Table of band gaps for crystals of space group P6_3mc

I ran GLLB-SC calculations in GPAW for 6 crystals of space group P6_3mc and collected their band gaps in the table below. The crystal structures were relaxed beforehand with rev-vdW-DF2. Mean atomic masses are taken from the formulas, not from the calculations.

| crystal | band gap (eV) | mean atomic mass (u) |
|---|---|---|
| PbI2 | 3.70 | 154 |
| PbBr2 | 4.52 | 122 |
| WTeS | 0.99 | 114 |
| MoTeSe | 1.09 | 101 |
| PbCl2 | 5.31 | 93 |
| MoSeS | 1.26 | 69 |

I find the largest band gap for PbCl2, 5.31 eV, and the smallest band gap for WTeS, 0.99 eV. There is no consistent pattern linking mean atomic mass to band gap among these entries. In PbCl2 5.31 eV, PbBr2 4.52 eV, PbI2 3.70 eV, where a single element is replaced by the next one down its group each time, the band gap decreases throughout.